Calculated mean nearest-neighbour distance and elastic constant C11 for crystals that contain chlorine

Calculations with PBE in Quantum ESPRESSO gave the mean nearest-neighbour distance and elastic constant C11 of the 13 crystals that contain chlorine listed here.

```
crystal       structure  mean nearest-neighbour distance (Å)  C11 (GPa)
ScBe2N2Cl         P-6m2                                 1.95        203
MnClF      half-Heusler                                 2.52        146
PbCl2          fluorite                                 3.06         66
NaCuCl2          P4/mmm                                 2.68         55
LiCl          rock salt                                 2.57         52
K2AlAgCl6         Fm-3m                                 2.64         43
Rb4Br3Cl          Pm-3m                                 3.47         28
KSrCl3           P4/mbm                                 2.96         27
KTlCl2            P-3m1                                 3.21         24
K5ICl4           P4/mmm                                 3.24         21
Rb5ICl4          P4/mmm                                 3.40         18
Cs5ICl4          P4/mmm                                 3.57         16
Cs3BrCl2          P-6m2                                 3.57         16
```

Crystals with a higher elastic constant C11 mostly had a smaller mean nearest-neighbour distance. PbCl2 was an exception when compared with K2AlAgCl6. Its elastic constant C11 was higher, 66 GPa against 43 GPa, and yet its mean nearest-neighbour distance was larger, 3.06 Å against 2.64 Å. For K5ICl4 21 GPa, Rb5ICl4 18 GPa, Cs5ICl4 16 GPa, in which one element moved down its group, the elastic constant C11 went down at every step.